## Computed minimum direct gap and effective electron mass, crystals of space group Cc

Entries: 9 crystals of space group Cc. Columns: minimum direct gap and effective electron mass, as calculated with LDA in CP2K 2026.2. Relaxation was done separately, with PBE, ahead of these calculations. Only the mean atomic mass is not computed here. It is derived from the formula.

\begin{tabular}{lrrr}
\hline
crystal & mean atomic mass (u) & minimum direct gap (eV) & electron mass (mₑ) \\
\hline
Ga2Se3 & 75.3 & 0.758 & 0.1 \\
Ga2S3 & 47.1 & 1.431 & 0.2 \\
ZrTiN2O & 36.6 & 1.748 & 1.3 \\
B3SbP2 & 36.0 & 1.356 & 0.3 \\
GeO2 & 34.9 & 3.201 & 0.5 \\
Si3Ge3N8 & 29.6 & 3.465 & 0.4 \\
SiGeN2O & 28.9 & 3.754 & 0.5 \\
SiGeO4 & 27.5 & 4.352 & 0.6 \\
Si2GeN4 & 26.4 & 3.383 & 0.6 \\
\hline
\end{tabular}

In most cases a larger minimum direct gap comes with a lower mean atomic mass. The comparison between SiGeN2O and Si2GeN4 breaks the pattern. The minimum direct gap is 3.754 eV for SiGeN2O and 3.383 eV for Si2GeN4, but the mean atomic mass of SiGeN2O, 28.9 u, is higher than the 26.4 u found for Si2GeN4. Crystals that contain germanium, 5 in all, show a mean minimum direct gap of 3.631 eV. For the others the mean is 1.323 eV.